Properties of crystals of space group F-43m: Debye temperature and elastic constant C12

This table contains Debye temperature and elastic constant C12 of 8 crystals of space group F-43m, computed at the PET-OMat-S level with UPET 0.3.1.

```
crystal   elastic Debye temperature (K)  C12 (GPa)
NbCo4W                           457.03     159.25
KNbCdWO6                         451.99     103.92
Hf5SnN8                          411.16     158.92
TiGeO4                           369.84      88.47
Li2CuSn                          329.46      44.31
LuYMgAl                          286.02      44.49
Ni4GeS8                          274.73      33.24
CdAu5                            133.34     101.90
```

In general, the Debye temperature is higher where the elastic constant C12 is higher. Not all crystals follow this pattern. For CdAu5, the elastic constant C12 is 101.90 GPa and thus higher than the 44.31 GPa of Li2CuSn, while the Debye temperature of CdAu5 (133.34 K) is lower than that of Li2CuSn (329.46 K). Values of Debye temperature of 451.99 K for KNbCdWO6 and 133.34 K for CdAu5 are found, despite nearly equal values of elastic constant C12 of 103.92 GPa and 101.90 GPa.